This table collects calculated density, volume per atom, formation energy and band gap for 7 crystals that contain bromine. The calculations used rSCAN and were carried out in GPAW 26.7.0.

| crystal | density (g/cm³) | volume per atom (Å³) | formation energy (eV/atom) | band gap (eV) |
|---|---|---|---|---|
| NaAgBrCl (R3m) | 4.37 | 23.4 | -1.270 | 2.8 |
| NaBr (rock salt) | 3.25 | 26.3 | -1.885 | 4.9 |
| NaAgIBr (R3m) | 4.95 | 28.3 | -1.079 | 2.5 |
| KBr (CsCl type) | 3.19 | 31.0 | -2.000 | 4.8 |
| RbBr (CsCl type) | 3.93 | 35.0 | -2.025 | 4.8 |
| TiSnBr6 (Fm-3m) | 3.35 | 40.0 | -1.141 | 1.5 |
| CsBr (CsCl type) | 4.39 | 40.3 | -2.074 | 5.1 |

In general, a higher formation energy goes with a smaller band gap in this table. NaBr is an exception to this: its formation energy is higher than that of RbBr (-1.885 eV/atom against -2.025 eV/atom), yet its band gap is larger (4.9 eV against 4.8 eV). The largest and smallest values of band gap are found for CsBr (5.1 eV) and TiSnBr6 (1.5 eV) respectively.